Here you'll find 8 crystals with the antifluorite structure. For each, the elastic constant C12, elastic constant C44 and mean nearest-neighbour distance were calculated with PBE in Quantum ESPRESSO.

| crystal | C12 (GPa) | C44 (GPa) | mean nearest-neighbour distance (Å) |
|---|---|---|---|
| Ba2Si | 7 | 7.4 | 3.4572 |
| Cs2S | 8 | 4.2 | 3.5547 |
| Rb2S | 9 | 6.2 | 3.3783 |
| K2O | 11 | 7.5 | 2.7951 |
| K2S | 11 | 8.7 | 3.2195 |
| Na2S | 15 | 17.2 | 2.8423 |
| Na2O | 17 | 23.7 | 2.4277 |
| Li2S | 19 | 33.3 | 2.4705 |

The mean nearest-neighbour distance ranges from 2.4277 Å for Na2O up to 3.5547 Å for Cs2S. There is a general tendency here: the elastic constant C12 is mostly lower where the mean nearest-neighbour distance is larger. Cs2S doesn't follow this tendency: its mean nearest-neighbour distance is larger than that of Ba2Si (3.5547 Å against 3.4572 Å), yet its elastic constant C12 is higher (8 GPa against 7 GPa). The series Li2S 2.4705 Å, Na2S 2.8423 Å, K2S 3.2195 Å, Rb2S 3.3783 Å, Cs2S 3.5547 Å swaps one element for the next one down its group, and each time the mean nearest-neighbour distance goes up.